Mean nearest-neighbour distance and surface energy computed for films with (10-11) faces

UPET was used to calculate the mean nearest-neighbour distance and surface energy of 17 films with (10-11) faces with PET-MAD-S 1.6, and the results were entered in the table.

| crystal | crystal structure | film | mean nearest-neighbour distance (Å) | surface energy (J/m²) |
|---|---|---|---|---|
| PdIr(10-11) | R-3m | 7.1 Å | 2.6388 | 2.2 |
| ThCu2(10-11) | P6/mmm | 10.1 Å | 2.6133 | 1.2 |
| Cu3Pt2(10-11) | R-3m | 6.9 Å | 2.4977 | 1.9 |
| CaZn2Sb2(10-11) | P-3m1 | 6.8 Å | 2.7261 | 0.4 |
| IrRu(10-11) | P-3m1 | 9.1 Å | 2.5908 | 3.4 |
| Al(10-11) | hcp | 10.9 Å | 2.7952 | 0.9 |
| RhPb(10-11) | P6/mmm | 7.6 Å | 2.6961 | 1.0 |
| MgAl2(10-11) | P-3m1 | 5.1 Å | 2.7476 | 0.7 |
| Zr(10-11) | hcp | 19.7 Å | 3.1095 | 1.8 |
| BaSi2(10-11) | CdI2 type | 11.6 Å | 2.7066 | 0.5 |
| In2O3(10-11) | R-3c | 4.6 Å | 2.0643 | 1.4 |
| SrAg4As2(10-11) | R-3m | 11.8 Å | 2.6806 | 1.0 |
| GeP3(10-11) | R-3m | 5.1 Å | 2.2650 | 0.4 |
| LiAg3(10-11) | P6_3/mmc | 10.1 Å | 2.7653 | 0.9 |
| Ag3Au2(10-11) | R-3m | 9.9 Å | 2.8372 | 1.1 |
| PtTe(10-11) | R-3m | 6.8 Å | 2.5955 | 0.6 |
| NaSbO3(10-11) | R-3 | 4.5 Å | 1.9824 | 1.0 |

No crystal in the table exceeded Zr(10-11) in mean nearest-neighbour distance, which came to 3.1095 Å, and none fell below NaSbO3(10-11), at 1.9824 Å. The mean nearest-neighbour distance and the surface energy showed no evident connection among these crystals. Although the mean nearest-neighbour distance of PdIr(10-11) (2.6388 Å) was close to that of PtTe(10-11) (2.5955 Å), the surface energy differed markedly between them, 2.2 J/m² against 0.6 J/m².